**Point defects in crystals that contain ruthenium: defect formation energy and density of states near the Fermi level**

Calculation setup: PBEsol, code VASP 6.6.1. The table gives defect formation energy and density of states near the Fermi level for 13 point defects in crystals that contain ruthenium.

| crystal | crystal structure | defect | defect formation energy (eV) | DOS within 0.4 eV of the Fermi level (states/eV per atom) |
|---|---|---|---|---|
| Al2Ru | P4/mmm | Ru interstitial, cell of 25 atoms | −0.754 | 0.406 |
| RuC2 | Pmmn | O interstitial, cell of 25 atoms | −0.631 | 0.428 |
| RuRe | R-3m | Ru-on-Re antisite, cell of 32 atoms | −0.021 | 0.960 |
| LuRu3C | Cmmm | C interstitial, +2.4% biaxial strain in the (110) plane, cell of 31 atoms | 0.093 | 0.530 |
| Ru | hcp | H interstitial, cell of 37 atoms | 0.150 | 0.747 |
| AlCuRu | Fmmm | Ru-on-Cu antisite, cell of 24 atoms | 0.539 | 0.614 |
| Al2CoRu | Heusler | Al-on-Ru antisite, cell of 32 atoms | 0.991 | 0.379 |
| Al4CuRu | I422 | Cu vacancy, cell of 23 atoms | 1.166 | 0.506 |
| Nb2PtRu | P4/mmm | Nb-on-Pt antisite, cell of 32 atoms | 1.338 | 0.776 |
| Ru4Pb4O13 | F-43m | Pb vacancy, cell of 41 atoms | 2.023 | 0.546 |
| IrRu | WC type | Ir vacancy, cell of 35 atoms | 2.403 | 0.959 |
| TiRu3O8 | R-3 | O vacancy (next to 3 Ru), cell of 23 atoms | 3.885 | 0.731 |
| RuWO4 | P-42_1m | O vacancy (next to 1 Ru and 2 W), cell of 23 atoms | 4.736 | 0.284 |

The density of states near the Fermi level of the Ru-on-Re antisite in RuRe is the highest in the set (0.960 states/eV per atom), and that of the O vacancy in RuWO4 is the lowest (0.284 states/eV per atom). Sorted by density of states near the Fermi level, the defect formation energy values are scattered without a clear pattern. With density of states near the Fermi level at 0.960 states/eV per atom and 0.959 states/eV per atom, the Ru-on-Re antisite in RuRe and the Ir vacancy in IrRu are almost equal there, yet their defect formation energy differs: −0.021 eV against 2.403 eV.

Only neutral defects are considered, and their energies take the pure elements as the source and sink of atoms.